For 10 point defects in crystals that contain arsenic, we calculated the maximum gap near the Fermi level and outward shift of the neighbours with r2SCAN, using the unnamed code. The results are collected in the table.

| crystal | crystal structure | defect | max. gap near the Fermi level (eV) | mean outward shift of neighbours (Å) |
|---|---|---|---|---|
| GaIn2As3 | Imm2 | As vacancy (next to 1 Ga and 3 In), cell of 29 atoms | 0.58 | -0.232 |
| Al3SbAs2 | P3m1 | As-on-Sb antisite, cell of 54 atoms | 1.18 | -0.135 |
| Tl3AsSe3 | R3m | As vacancy, cell of 27 atoms | 0.77 | -0.722 |
| Al3Ga3Bi2As4 | Cm | Ga-on-As antisite (site 2 of 2), cell of 48 atoms | 0.37 | -0.025 |
| GaInAsP | Pmm2 | Ga vacancy (site 2 of 3), cell of 23 atoms | 0.71 | -0.062 |
| AlInAsP | P3m1 | In vacancy, cell of 35 atoms | 1.11 | -0.333 |
| AgBiAsI | R3m | I-on-Bi antisite, cell of 28 atoms | 0.39 | 0.323 |
| Ga6Sb2AsP3 | C2 | P-on-Ga antisite (site 2 of 3), cell of 48 atoms | 0.47 | 0.034 |
| Al5As2P3 | I-4m2 | Al-on-P antisite (site 1 of 2), cell of 50 atoms | 0.43 | 0.170 |
| Al2InAsP2 | P3m1 | As-on-Al antisite (next to 3 As and 1 P), cell of 54 atoms | 0.48 | 0.130 |

The outward shift of the neighbours ranges from -0.722 Å for the As vacancy in Tl3AsSe3 to 0.323 Å for the I-on-Bi antisite in AgBiAsI. The maximum gap near the Fermi level and the outward shift of the neighbours tend to move in opposite directions in this table, although not every pair of crystals follows the pattern. One exception is the As-on-Sb antisite in Al3SbAs2, whose maximum gap near the Fermi level of 1.18 eV is larger than the 0.77 eV of the As vacancy in Tl3AsSe3, whilst its outward shift of the neighbours, -0.135 Å, is larger than -0.722 Å.